Crystals of two elements: minimum direct gaps

For 8 crystals of two elements, the table gives the minimum direct gaps obtained from PBEsol+D3(BJ) calculations in VASP. Before these calculations, all structures were relaxed with PBE+D3(BJ). The mean atomic mass is not a calculated result but follows from the formula.

| crystal | structure | mean atomic mass (u) | minimum direct gap (eV) |
|---|---|---|---|
| GaS | P6_3/mmc | 50.89 | 1.559 |
| GeP | C2/m | 51.80 | 0.335 |
| SnS2 | CdI2 type | 60.94 | 1.641 |
| GaSe | P-6m2 | 74.35 | 0.652 |
| GaSe | P6_3/mmc | 74.35 | 0.713 |
| GaSe | R3m | 74.35 | 0.660 |
| InSe | R3m | 96.90 | 0.221 |
| Bi2Te3 | R-3m | 160.15 | 0.193 |

At 1.641 eV, the minimum direct gap of SnS2 is the largest in the set. That of Bi2Te3, 0.193 eV, is the smallest. The minimum direct gap and the mean atomic mass tend to move in opposite directions: crystals with a larger minimum direct gap mostly show a lower mean atomic mass. The tendency does not hold for GaSe (P6_3/mmc) and GeP. Of the two, GaSe (P6_3/mmc) has the larger minimum direct gap (0.713 eV against 0.335 eV), while its mean atomic mass is higher: 74.35 u against 51.80 u.